### Calculated Young's modulus, longitudinal speed of sound and bulk modulus for crystals of space group P6/mmm

I calculated the Young's modulus, longitudinal speed of sound and bulk modulus of 13 crystals of space group P6/mmm with PET-OMat-S in UPET 0.3.1, and the table below lists the results.

```
crystal   Young's modulus (GPa)  longitudinal speed of sound (km/s)  bulk modulus (GPa)
ThCo2                     83.33                               3.628               102.0
CaAg3Pt2                 107.98                               3.825                98.5
YbPt5                    199.65                               4.068               187.9
YPt4B                    173.75                               4.247               181.8
Fe3Ge2Pb                 157.24                               4.625               111.3
ThNi5                    179.67                               4.901               159.3
WB2                      297.88                               5.716               265.6
VCo6Ge6                  238.19                               5.959               170.2
HfFe6Si6                 225.34                               6.447               178.6
ZrFe6Si6                 234.85                               7.032               182.6
TiFe6Si6                 230.81                               7.138               178.1
ZrCo6Si6                 309.41                               7.526               202.4
TiCo6Si6                 321.34                               7.801               204.1
```

Of all entries, WB2 comes out with the highest bulk modulus (265.6 GPa), while CaAg3Pt2 has the lowest (98.5 GPa). I see the bulk modulus and the Young's modulus rising together in most cases: a crystal with a higher bulk modulus usually has a higher Young's modulus. YbPt5 does not fit this: its bulk modulus is higher than that of VCo6Ge6 (187.9 GPa against 170.2 GPa), yet its Young's modulus is lower (199.65 GPa against 238.19 GPa). The bulk modulus along TiFe6Si6 178.1 GPa, ZrFe6Si6 182.6 GPa, HfFe6Si6 178.6 GPa goes up at some steps and down at others.